**Crystals of space group Cm that contain oxygen compared by effective electron mass and minimum direct gap**

Here we have 9 crystals of space group Cm that contain oxygen, and for each one the effective electron mass and minimum direct gap were calculated with r2SCAN, using VASP.

```
crystal,electron mass (mₑ),minimum direct gap (eV)
La3AlO6,0.745,3.67
ZrHfSi2O8,2.042,4.99
LaSc5Al2O12,2.901,4.49
BaSrHfTiO6,0.692,2.94
Zn2Al3InO8,0.321,2.78
Sc4HfSi2GeO14,2.361,5.03
MgZn3Cd2O6,0.184,0.96
ZrHfTi2O8,0.938,3.41
Ga2Cd3SnO8,0.188,0.62
```

There is a tendency here: where the minimum direct gap is larger, the effective electron mass is usually larger too. The tendency does not hold for every pair. La3AlO6 has the larger minimum direct gap (3.67 eV against 3.41 eV for ZrHfTi2O8), yet its effective electron mass of 0.745 mₑ is smaller than that of ZrHfTi2O8, at 0.938 mₑ. Averaged over the 4 crystals that contain hafnium, the minimum direct gap is 4.09 eV. For the remaining ones it is 2.50 eV. Sc4HfSi2GeO14 comes out with the largest minimum direct gap in the table, 5.03 eV, while Ga2Cd3SnO8 has the smallest, 0.62 eV.